### Numerical experiment: Poisson's ratio, longitudinal speed of sound and lattice parameter a of crystals of space group I2_12_12_1 that contain phosphorus

In this experiment 9 crystals of space group I2_12_12_1 that contain phosphorus were calculated with PBEsol in the unnamed code, and their Poisson's ratio, longitudinal speed of sound and lattice parameter a are set out below.

| crystal | Poisson's ratio | longitudinal speed of sound (km/s) | a (Å) |
|---|---|---|---|
| MgSnAsP | 0.31 | 4.68 | 5.9306 |
| CdAsP | 0.29 | 3.91 | 4.5480 |
| MgSiAsP | 0.31 | 5.99 | 5.7864 |
| ZnSnAsP | 0.27 | 4.75 | 5.7093 |
| MgPbAsP | 0.32 | 3.83 | 5.9661 |
| PNO | 0.11 | 6.68 | 4.4734 |
| MgGeAsP | 0.31 | 5.21 | 5.8132 |
| ZnGeSbP | 0.27 | 4.66 | 5.6894 |
| CdSnAsP | 0.30 | 4.23 | 5.9539 |

Sorting the table by lattice parameter a shows the Poisson's ratio increasing for the most part. CdSnAsP and MgSiAsP do not fit the pattern. With 5.9539 Å, CdSnAsP has a larger lattice parameter a than MgSiAsP with 5.7864 Å, yet the Poisson's ratio of CdSnAsP (0.30) is lower than that of MgSiAsP (0.31). A mean lattice parameter a of 5.8741 Å is found for the 4 crystals that contain magnesium, and of 5.2748 Å for the rest.